For 7 point defects in crystals that contain boron, the outward shift of the neighbours and maximum shift of a host atom were computed at the PBE+D3(BJ) level with VASP. The values are given in the table.

```
crystal	crystal structure	defect	mean outward shift of neighbours (Å)	max. shift of a host atom (Å)
Al2GaB3N6	Cm	B vacancy (site 2 of 3), cell of 35 atoms	0.290	0.409
AlBN2	Cm	B vacancy (site 2 of 3), cell of 35 atoms	0.231	0.318
GaBPN	P-6m2	P vacancy, cell of 35 atoms	-0.044	0.051
Al2GaB3P3N3	P-62m	Al-on-B antisite (site 2 of 2), cell of 36 atoms	-0.060	0.935
AlB5P3N3	Cm	N-on-P antisite (site 2 of 3), cell of 36 atoms	-0.243	0.355
NaBH8O7	P-1	H vacancy (site 2 of 8), cell of 33 atoms	-0.273	0.565
AlBPN	P-6m2	B-on-Al antisite, cell of 48 atoms	-0.286	0.286
```

The calculations placed the B vacancy in Al2GaB3N6 at the top of the range in outward shift of the neighbours, with 0.290 Å, and the B-on-Al antisite in AlBPN at the bottom, with -0.286 Å. No clear relation between the outward shift of the neighbours and the maximum shift of a host atom was found in this table. The mean outward shift of the neighbours was -0.158 Å among the 4 crystals that contain phosphorus and 0.083 Å among the others.